Debye temperature and volume per atom of crystals of space group Pm-3m

For 10 crystals of space group Pm-3m, the Debye temperature and volume per atom were calculated with PBE using GPAW 26.7.0, and the results are given below.

| crystal | elastic Debye temperature (K) | volume per atom (Å³) |
|---|---|---|
| Sc3TlC | 451 | 18.798 |
| Sc3AlGe | 396 | 25.246 |
| Sc3GaGe | 356 | 25.223 |
| K3NaH4 | 345 | 20.797 |
| Mg8SiSn3 | 334 | 24.979 |
| Na4Cl3F | 326 | 20.997 |
| Ge4Te3S | 302 | 25.445 |
| Ba3PbTe4 | 163 | 42.342 |
| BaPb3Te4 | 163 | 37.731 |
| Te | 142 | 32.511 |

The volume per atom and the Debye temperature largely run in opposite directions: the higher the Debye temperature, the smaller the volume per atom in most cases. Against this tendency, the volume per atom of Sc3AlGe (25.246 Å³) is larger than that of Na4Cl3F (20.997 Å³), even though the Debye temperature of Sc3AlGe (396 K) is higher than that of Na4Cl3F (326 K). Volumes from PBE are usually slightly larger than measured ones, which makes the densities slightly too low.